### Density, band gap and lattice parameter c of crystals of space group R3c

Given below are density, band gap and lattice parameter c of 6 crystals of space group R3c, as calculated with rSCAN using VASP.

| crystal | density (g/cm³) | band gap (eV) | c (Å) |
|---|---|---|---|
| MgSiO3 | 4.009 | 6.439 | 12.42 |
| ScAlO3 | 4.104 | 5.221 | 13.10 |
| ScInO3 | 5.635 | 3.488 | 14.47 |
| BiFeO3 | 8.251 | 0.747 | 13.96 |
| LiNbO3 | 4.578 | 3.767 | 13.98 |
| GaInS3 | 4.626 | 0.821 | 17.15 |

Of all entries, BiFeO3 has the highest density (8.251 g/cm³) and MgSiO3 the lowest (4.009 g/cm³). A tendency is seen: as the density rises, the band gap mostly falls.

The trend is not followed by ScInO3 and GaInS3. The density of ScInO3 is higher (5.635 g/cm³, against 4.626 g/cm³ for GaInS3), while the band gap of ScInO3, at 3.488 eV, is larger than the 0.821 eV of GaInS3. LiNbO3 and GaInS3 have nearly the same density (4.578 g/cm³ and 4.626 g/cm³), but their band gap differs clearly: 3.767 eV against 0.821 eV.